The table contains 12 vanadium-doped crystals. For each crystal it shows the gap between filled and empty levels and maximum atomic spin moment, calculated with PBEsol in the unnamed code.

\begin{tabular}{lrrrr}
\hline
crystal & crystal structure & defect & gap between filled and empty levels (eV) & max. spin moment of an atom (μB) \\
\hline
Ba2SnO4 & I4/mmm & V-doped, cell of 35 atoms & 0.372 & 0.80 \\
BaZrO3 & I4/mcm & V-doped, cell of 40 atoms & 0.197 & 0.77 \\
Sr2SnO4 & Cmce & V-doped, cell of 28 atoms & 0.183 & 0.80 \\
Y2Si2O7 & C2/m & V-doped, cell of 33 atoms & 0.128 & 0.74 \\
Cu2SiS3 & Cc & V-doped, cell of 36 atoms & 0.030 & 0.96 \\
GeO2 & P3\_121 & V-doped, cell of 27 atoms & 0.022 & 0.72 \\
ZnCu2SiTe4 & I-42m & V-doped, cell of 32 atoms & 0.000 & 1.38 \\
TiZnO3 & R-3 & V-doped, cell of 40 atoms & 0.000 & 0.68 \\
CoSi & P2\_13 & V-doped, cell of 32 atoms & 0.000 & 0.71 \\
MgCdSn2O6 & R3 & V-doped, cell of 40 atoms & 0.000 & 0.67 \\
InGaZnO4 & R3m & V-doped, cell of 28 atoms & 0.000 & 1.53 \\
GaN & zinc blende & V-doped, cell of 32 atoms & 0.000 & 1.43 \\
\hline
\end{tabular}

There is no clear trend linking the gap between filled and empty levels to the maximum atomic spin moment in this set of crystals. V-doped InGaZnO4 has the largest maximum atomic spin moment, 1.53 μB. V-doped MgCdSn2O6 has the smallest, 0.67 μB.